**Table of mean nearest-neighbour distance and effective electron mass for crystals of space group Amm2**

The table contains 9 crystals of space group Amm2 together with their mean nearest-neighbour distance and effective electron mass, which were calculated with PBE in VASP.

```
crystal      mean nearest-neighbour distance (Å)  electron mass (mₑ)
GeSiO3                                     1.766               0.571
NbVTl6O8                                   2.093               0.715
KMg2Zn2AsO3                                2.115               0.074
Ba2TiSnO6                                  2.145               0.429
Ba2CaHf3O9                                 2.202               0.598
Sr2ZrSnO6                                  2.221               0.314
Ga4As3P                                    2.439               0.031
Ca8BiSb3O2                                 2.711               0.222
Al3InSb4                                   2.716               0.054
```

Al3InSb4 came out with the largest mean nearest-neighbour distance, 2.716 Å, and GeSiO3 with the smallest mean nearest-neighbour distance, 1.766 Å. When the crystals were compared, those with a larger mean nearest-neighbour distance mostly had a smaller effective electron mass. This did not hold for Ba2CaHf3O9 and KMg2Zn2AsO3. The mean nearest-neighbour distance of Ba2CaHf3O9 was larger, 2.202 Å against 2.115 Å, yet its effective electron mass was larger, 0.598 mₑ against 0.074 mₑ. NbVTl6O8 (2.093 Å) and KMg2Zn2AsO3 (2.115 Å) were nearly matched in mean nearest-neighbour distance, but not in effective electron mass, where NbVTl6O8 had 0.715 mₑ and KMg2Zn2AsO3 had 0.074 mₑ.